Each row of the table is one of 11 crystals of two elements. The columns give minimum direct gap and elastic constant C11, calculated with PBE+D4 and the program VASP 6.6.1.

```
crystal    structure  minimum direct gap (eV)  C11 (GPa)
ZnO         wurtzite                     0.75     193.78
GaAs        wurtzite                     0.48     132.08
AlP      zinc blende                     3.35     131.33
AlAs        wurtzite                     1.80     131.09
GaAs     zinc blende                     0.48     108.80
InP      zinc blende                     0.63      91.88
AlSb     zinc blende                     1.55      81.59
MgCl2      CdI2 type                     5.57      72.06
MgBr2      CdI2 type                     4.38      60.36
MgI2       CdI2 type                     3.74      49.57
CsBr       rock salt                     4.35      28.06
```

Next we compare the elastic constant C11 with the minimum direct gap. Crystals with a higher elastic constant C11 mostly have a smaller minimum direct gap. An example against the trend is AlP compared with InP. With 131.33 GPa against 91.88 GPa, AlP has the higher elastic constant C11. Its minimum direct gap, however, is larger: 3.35 eV against 0.63 eV. Two crystals can match in the elastic constant C11 and still differ in the minimum direct gap. For GaAs (wurtzite) and AlP the elastic constants C11 are 132.08 GPa and 131.33 GPa. The minimum direct gaps are 0.48 eV and 3.35 eV. Take MgCl2 72.06 GPa, MgBr2 60.36 GPa, MgI2 49.57 GPa. From one member to the next, a single element is replaced by the one below it in its group. Each step decreases the elastic constant C11. We now average the elastic constant C11 over two groups. For the 3 crystals that have the wurtzite structure, the mean is 152.32 GPa. For all others it is 77.96 GPa.